### Table of ionisation energy and band gap for films with (010) faces

The following table contains the ionisation energy and band gap of 13 films with (010) faces. None of the values are measured. They were obtained from calculations with PBE in Quantum ESPRESSO 7.5.

| crystal | crystal structure | film | ionisation energy (eV) | band gap (eV) |
|---|---|---|---|---|
| GaIn3Sb4(010) | Cm | 11.6 Å | 4.53 | 0.5 |
| Ga6As5P(010) | Cm | 12.1 Å | 4.95 | 1.0 |
| InCuSeS(010) | Cc | 12.1 Å | 5.01 | 0.5 |
| AlIn2As2P(010) | Cm | 8.4 Å | 5.20 | 1.3 |
| Ga3In2P5(010) | Cm | 6.0 Å | 5.32 | 0.6 |
| AlAgTeSe(010) | Cc | 8.8 Å | 5.36 | 1.6 |
| AlGa5P6(010) | Cm | 17.5 Å | 5.39 | 1.1 |
| Ga3AlN4(010) | Cm | 4.8 Å | 5.52 | 1.4 |
| AlGa2InP4(010) | Cm | 4.0 Å | 5.67 | 2.0 |
| Zn4TeSeS2(010) | Cm | 6.1 Å | 5.69 | 2.1 |
| Zn2CdSe2S(010) | Cm | 6.1 Å | 5.75 | 1.8 |
| TaNbO5(010) | Cm | 9.6 Å | 6.21 | 2.1 |
| SrMgF4(010) | Cmc2_1 | 22.1 Å | 7.95 | 6.4 |

The ionisation energy and the band gap tend to rise together: most crystals with a higher ionisation energy also have a larger band gap. Not every pair follows this rule. With 5.01 eV against 4.95 eV, InCuSeS(010) has a higher ionisation energy than Ga6As5P(010), but its band gap is smaller: 0.5 eV compared with 1.0 eV.